This exercise uses 12 films with (110) faces. Their minimum direct gap and ionisation energy come from calculations with r2SCAN in VASP. The structures used here come from an earlier relaxation with PBEsol.

```
crystal         crystal structure                     film  minimum direct gap (eV)  ionisation energy (eV)
CsKS(110)            half-Heusler                   13.7 Å                      2.3                   3.321
ScAlN2(110)                P4/mmm                   12.9 Å                      1.6                   3.751
La2YCu3O6(110)               C2/m                   10.8 Å                      2.6                   3.928
PbS(110)                rock salt                   18.8 Å                      0.3                   4.251
PbSnS2(110)                P4/mmm                    5.8 Å                      1.7                   4.380
MgO(110)                rock salt                    4.5 Å                      1.8                   4.603
InSb(110)                       –  12 Å, Sb at the surface                      0.9                   4.726
AlN(110)              zinc blende                    4.6 Å                      2.7                   5.382
HgSe(110)                       –   9 Å, Se at the surface                      0.8                   5.488
AlAs(110)                       –   8 Å, As at the surface                      2.0                   5.670
TiSnS4(110)                  Imma                   10.0 Å                      1.1                   6.465
SiO2(110)                  C222_1                    4.3 Å                      6.3                   8.788
```

Compare the ionisation energy with the minimum direct gap. No clear pattern appears. SiO2(110) has the largest minimum direct gap in the table, 6.3 eV. The smallest minimum direct gap belongs to PbS(110), with 0.3 eV. On average, the minimum direct gap is 3.6 eV for the crystals that contain oxygen, of which there are 3. It is 1.5 eV for the rest.